## Calculated volume per atom, shear modulus and elastic constant C44 of crystals of space group I-4m2

For 17 crystals of space group I-4m2 we calculated the volume per atom, shear modulus and elastic constant C44 with MACE-MPA-0, using MACE 0.3.16, and collected the results in the table below. No calculation went into the mean atomic mass. It is derived from the formula of each crystal.

| crystal | volume per atom (Å³) | mean atomic mass (u) | shear modulus (GPa) | C44 (GPa) |
|---|---|---|---|---|
| CuAg2Sn | 17.824 | 99.5 | 14 | 20 |
| MnCdTeSe | 31.327 | 93.5 | 12 | 17 |
| Ti3NiPt2Ge3 | 17.164 | 90.0 | 54 | 68 |
| AlIn2SbAs2 | 29.302 | 88.0 | 23 | 32 |
| MnNi2Pd | 12.782 | 69.7 | 70 | 92 |
| SrVNiAs2 | 19.967 | 69.4 | 28 | 24 |
| Mg3Te2Se | 31.676 | 67.8 | 14 | 19 |
| ErFeNiSi2 | 14.813 | 67.6 | 76 | 79 |
| AlGa4As4P | 23.024 | 63.7 | 37 | 49 |
| MnMoN | 11.294 | 55.0 | 96 | 80 |
| CaCoNiP2 | 14.130 | 43.9 | 67 | 71 |
| HfSiGeSnO8 | 11.421 | 43.8 | 76 | 61 |
| Si2Ge | 21.270 | 42.9 | 45 | 57 |
| NbSi2BiO8 | 12.005 | 40.5 | 62 | 57 |
| ZrGeO4 | 12.968 | 38.0 | 53 | 47 |
| Si9Ge | 20.679 | 32.5 | 48 | 64 |
| YNbSi2O8 | 11.536 | 30.5 | 74 | 69 |

As a rule, the shear modulus is higher where the elastic constant C44 is higher. This is a tendency, not a strict law. Compare CaCoNiP2 with HfSiGeSnO8. Although CaCoNiP2 has the higher elastic constant C44 (71 GPa, against 61 GPa), its shear modulus of 67 GPa is lower than the 76 GPa of HfSiGeSnO8.